Each row gives band gap, electron affinity and ionisation energy for one of 7 films with (100) faces that contain nitrogen. The values come from PBE0@PBE calculations in GPAW 26.7.0. All structures had first been relaxed using PBEsol.

```
crystal       crystal structure    film  band gap (eV)  electron affinity (eV)  ionisation energy (eV)
AlNO4(100)                 P2_1   3.9 Å           7.93                     1.8                    9.78
GaAl3N4(100)             Pmn2_1   6.3 Å           4.53                     2.6                    7.14
ZnGeN2(100)              Pna2_1  13.6 Å           3.14                     3.7                    6.83
CsCSN(100)                 Pnma  11.9 Å           5.94                     0.7                    6.68
AlBN2(100)               Pmn2_1   4.2 Å           4.25                     2.2                    6.49
MgGeN2(100)              Pna2_1  13.7 Å           3.42                     2.7                    6.15
Al4N3F3(100)                 C2   4.1 Å           2.41                     3.3                    5.66
```

The ionisation energy and the band gap tend to increase together in this table. Compare ZnGeN2(100) with AlBN2(100). The ionisation energy is 6.83 eV for ZnGeN2(100) and 6.49 eV for AlBN2(100). The band gap is 3.14 eV for ZnGeN2(100) and 4.25 eV for AlBN2(100), so ZnGeN2(100) has the smaller band gap despite its higher ionisation energy. AlNO4(100) and Al4N3F3(100) mark the two ends of the ionisation energy range. The value is 9.78 eV for AlNO4(100) and 5.66 eV for Al4N3F3(100).